For 7 films that contain palladium, we calculated the ionisation energy and mean nearest-neighbour distance with PBEsol in the unnamed plane-wave code, and the results are collected below.

| crystal | crystal structure | film | ionisation energy (eV) | mean nearest-neighbour distance (Å) |
|---|---|---|---|---|
| PdSeS(010) | Pca2_1 | 5.7 Å | 5.3 | 2.27 |
| PdS2(010) | Pbca | 8.4 Å | 5.0 | 2.15 |
| PdPtTe4(010) | P2_1/c | 6.8 Å | 4.9 | 2.67 |
| PdRuGe2(100) | P2_1 | 4.8 Å | 4.8 | 2.47 |
| TiPdSi(110) | half-Heusler | 8.2 Å | 4.2 | 2.45 |
| ScPdSb(110) | half-Heusler | 8.9 Å | 3.9 | 2.64 |
| K4PdPt(11-20) | R-3m | 8.0 Å | 3.1 | 3.18 |

The ionisation energy is highest for PdSeS(010) and lowest for K4PdPt(11-20), at 5.3 eV and 3.1 eV respectively. The mean nearest-neighbour distance and the ionisation energy run roughly against each other in this table, in that a larger mean nearest-neighbour distance usually comes with a lower ionisation energy. This does not hold for PdPtTe4(010) and TiPdSi(110). The mean nearest-neighbour distance of PdPtTe4(010) is larger (2.67 Å against 2.45 Å), but its ionisation energy of 4.9 eV is higher than the 4.2 eV of TiPdSi(110). The mean nearest-neighbour distance of PdPtTe4(010) and of ScPdSb(110) is nearly identical, at 2.67 Å and 2.64 Å, yet the ionisation energy is 4.9 eV for PdPtTe4(010) and 3.9 eV for ScPdSb(110).